**On the maximum gap near the Fermi level, change in volume per atom and distance to the site's neighbours of point defects in crystals that contain nickel**

Calculations with r2SCAN in the unnamed plane-wave code gave the maximum gap near the Fermi level, change in volume per atom and distance to the site's neighbours listed here for 9 point defects in crystals that contain nickel.

```
crystal     crystal structure                      defect  max. gap near the Fermi level (eV)  change in volume (%)  mean distance to neighbours (Å)
Zr3Ni3Sb4               I-43d  Co-doped, cell of 40 atoms                                0.52                 0.053                            2.631
MgTiNi2Sb2              I-42d                    12.5% Te                                0.45                 0.270                            2.839
BaNiO2                   Cmcm                    12.5% Al                                0.48                 0.347                            1.847
BaNi2As2O8                R-3  Ir-doped, cell of 52 atoms                                1.04                 0.466                            1.861
Ti2MnNiO6                  R3  Au-doped, cell of 40 atoms                                1.13                 1.611                            2.491
Ni2SiO4                spinel  Cr-doped, cell of 28 atoms                                1.26                 1.818                            1.801
MnNiHO3                Cmc2_1  Au-doped, cell of 24 atoms                                1.36                 2.854                            2.154
Y2ZnNiO6                  R-3  Cd-doped, cell of 40 atoms                                1.38                 3.737                            2.210
Ca2NiN2                I4/mmm  As-doped, cell of 30 atoms                                0.53                 5.425                            2.135
```

- Cd-doped Y2ZnNiO6 had the largest maximum gap near the Fermi level, 1.38 eV, and MgTiNi2Sb2 with 12.5% Te the smallest, 0.45 eV.
- Crystals with a larger change in volume per atom mostly had a larger maximum gap near the Fermi level as well.
- A counterexample was As-doped Ca2NiN2 compared with Cr-doped Ni2SiO4. Its change in volume per atom of 5.425 % exceeded the 1.818 % of Cr-doped Ni2SiO4, but its maximum gap near the Fermi level of 0.53 eV was smaller than the 1.26 eV of Cr-doped Ni2SiO4.